# Table of volume per atom, density, effective electron mass and band gap for crystals of space group Cm

For 7 crystals of space group Cm, the volume per atom, density, effective electron mass and band gap were calculated with rVV10 using VASP, and the results are collected in the table below.

| crystal | volume per atom (Å³) | density (g/cm³) | electron mass (mₑ) | band gap (eV) |
|---|---|---|---|---|
| W2Te3Se | 25.557 | 9.0 | 0.51 | 0.8 |
| W2Te3S | 24.936 | 8.7 | 0.51 | 0.6 |
| Ge7SnTe8 | 30.038 | 5.7 | 0.26 | 0.5 |
| AlIn3P4 | 25.138 | 4.1 | 0.07 | 0.7 |
| Pd2SiGeS6 | 21.590 | 3.9 | 0.45 | 1.0 |
| AlGa3P4 | 21.086 | 3.5 | 0.12 | 1.5 |
| AlB2AsN2 | 14.479 | 2.9 | 0.48 | 1.1 |

The volume per atom ranges from 14.479 Å³ for AlB2AsN2 to 30.038 Å³ for Ge7SnTe8. As a rule, though not in every case, the density is higher where the volume per atom is larger. For Ge7SnTe8 and W2Te3Se the pattern is reversed: Ge7SnTe8 has the larger volume per atom (30.038 Å³ vs 25.557 Å³) but the lower density (5.7 g/cm³ vs 9.0 g/cm³). Density is the mean atomic mass divided by the volume per atom. With the mass in u and the volume in Å³, multiplying by 1.6605 gives the density in g/cm³. Averaged over the 3 crystals that contain tellurium, the volume per atom is 26.844 Å³. The remaining crystals average 20.573 Å³. For W2Te3S, the volume per atom is 24.936 Å³ and the density 8.7 g/cm³. For AlIn3P4, the figures are 25.138 Å³ and 4.1 g/cm³, so a similar volume per atom comes with a clearly different density.